Listed here are the maximum shift of a host atom and maximum atomic spin moment of 9 point defects in crystals that contain arsenic. All values were obtained from PBE calculations run in VASP.

```
crystal,crystal structure,defect,max. shift of a host atom (Å),max. spin moment of an atom (μB)
Cs3As5O9,P31m,"As vacancy (site 2 of 2), cell of 33 atoms",1.163,0.45
In3AsP2,I-4m2,"P interstitial, cell of 31 atoms",0.970,0.15
MnPdAs,P-62m,"Pd-on-As antisite (next to 6 Mn and 3 Pd), cell of 27 atoms",0.866,3.94
B2SbAs,P-4m2,"Sb vacancy, cell of 31 atoms",0.766,0.15
CaFe2As2,I4/mmm,"As interstitial, cell of 26 atoms",0.606,0.85
Al5As4P,R3m,"Al vacancy (site 3 of 5), cell of 29 atoms",0.178,0.11
Fe2As,P4/nmm,"As-on-Fe antisite (9-fold site), cell of 24 atoms",0.172,2.54
Al2AsP,P-4m2,"Al-on-As antisite, cell of 32 atoms",0.170,0.16
CaCo2As2,I4/mmm,"Ca vacancy, cell of 24 atoms",0.047,0.60
```

Of all entries, the As vacancy in Cs3As5O9 has the largest maximum shift of a host atom, at 1.163 Å, while the Ca vacancy in CaCo2As2 has the smallest maximum shift of a host atom, at 0.047 Å. When maximum shift of a host atom is compared with maximum atomic spin moment, no clear pattern is found for these crystals. Similar maximum shift of a host atom does not mean similar maximum atomic spin moment here: the As-on-Fe antisite in Fe2As and the Al-on-As antisite in Al2AsP are at 0.172 Å and 0.170 Å in maximum shift of a host atom, but at 2.54 μB and 0.16 μB in maximum atomic spin moment.